**Maximum atomic spin moment and maximum gap near the Fermi level of point defects in crystals that contain nitrogen**

VASP 6.6.1 calculations at the RPBE level gave the maximum atomic spin moment and maximum gap near the Fermi level of the 6 point defects in crystals that contain nitrogen listed here. Before these calculations, each structure was relaxed with PBE.

| crystal | crystal structure | defect | max. spin moment of an atom (μB) | max. gap near the Fermi level (eV) |
|---|---|---|---|---|
| ScN | rock salt | Sc vacancy, cell of 31 atoms | 0.09 | 0.425 |
| Ge2SiN4 | Cc | N interstitial, cell of 29 atoms | 0.32 | 0.538 |
| Si5GeN8 | I-4 | Al-doped, cell of 28 atoms | 0.06 | 3.095 |
| Al2GaN3 | Cm | Hg-doped, cell of 36 atoms | 0.15 | 2.272 |
| Li2PNO6 | R32 | 25% Pt | 0.93 | 0.479 |
| GaN | zinc blende | Si-doped, cell of 32 atoms | 0.15 | 0.472 |

Maximum gap near the Fermi level and maximum atomic spin moment show no clear relation in this table. Li2PNO6 with 25% Pt (0.479 eV) and Si-doped GaN (0.472 eV) nearly match in maximum gap near the Fermi level. In maximum atomic spin moment they differ clearly, 0.93 μB against 0.15 μB.